## Work function and surface energy of films with (001) faces

For this table I ran Quantum ESPRESSO 7.5 with PBE on 10 films with (001) faces and took their work function and surface energy from the output.

| crystal | crystal structure | film | work function (eV) | surface energy (J/m²) |
|---|---|---|---|---|
| ZrNi(001) | Cmcm | 4.1 Å | 3.9 | 1.792 |
| W(001) | bcc | 15.9 Å | 4.1 | 4.025 |
| LaBi(001) | rock salt | 16.6 Å | 3.7 | 0.450 |
| HfTiN2(001) | Pmmn | 15.8 Å | 3.7 | 2.314 |
| TiFe2O5(001) | Cmcm | 15.2 Å | 5.0 | 0.682 |
| TaNb2(001) | Fmmm | 14.0 Å | 4.5 | 2.030 |
| Pd2SiGe(001) | P2_1/m | 6.3 Å | 4.3 | 1.106 |
| ScN(001) | rock salt | 18.0 Å | 3.6 | 1.188 |
| CoSi(001) | P2_13 | 6.6 Å | 4.6 | 1.912 |
| Mg2Ag5(001) | C2/m | 6.6 Å | 4.0 | 0.980 |

Of all the crystals here, W(001) has the highest surface energy, 4.025 J/m², and LaBi(001) the lowest surface energy, 0.450 J/m². There is no pattern I can make out linking surface energy to work function for these crystals.